**Calculated net spin moment per atom and volume per atom for crystals that contain phosphorus**

Using VASP 6.6.1 with r2SCAN, we computed the net spin moment per atom and volume per atom of 10 crystals that contain phosphorus. The table gives the values.

```
crystal        structure  net moment per atom (μB)  volume per atom (Å³)
CrPO4               Cmcm                     0.500                 10.29
VPO4                Cmcm                     0.333                 10.75
WMoP2O10            P4mm                     0.096                 11.47
Fe3PO7               R3m                     1.364                 11.72
BaFe2P2O8            P-1                     0.615                 12.26
V2HgP4O14            P-1                     0.191                 12.30
VNiP        half-Heusler                     0.667                 13.30
Mn3Fe3Sb2P           P-6                     1.684                 14.64
TmP            rock salt                     0.909                 22.11
DyP            rock salt                     2.491                 22.76
```

On the whole, the net spin moment per atom tended to be larger where the volume per atom was larger. The trend did not hold for WMoP2O10 and CrPO4: WMoP2O10 had the larger volume per atom (11.47 Å³, against 10.29 Å³ for CrPO4), but its net spin moment per atom, 0.096 μB, was smaller than that of CrPO4, 0.500 μB. The trend also failed for V2HgP4O14 and Fe3PO7. Although V2HgP4O14 had a larger volume per atom than Fe3PO7 (12.30 Å³ vs. 11.72 Å³), the net spin moment per atom of V2HgP4O14 (0.191 μB) was smaller than that of Fe3PO7 (1.364 μB). The net spin moment per atom was largest for DyP (2.491 μB) and smallest for WMoP2O10 (0.096 μB). For the 6 crystals that contain oxygen, the mean net spin moment per atom came to 0.517 μB, compared with 1.438 μB for the others.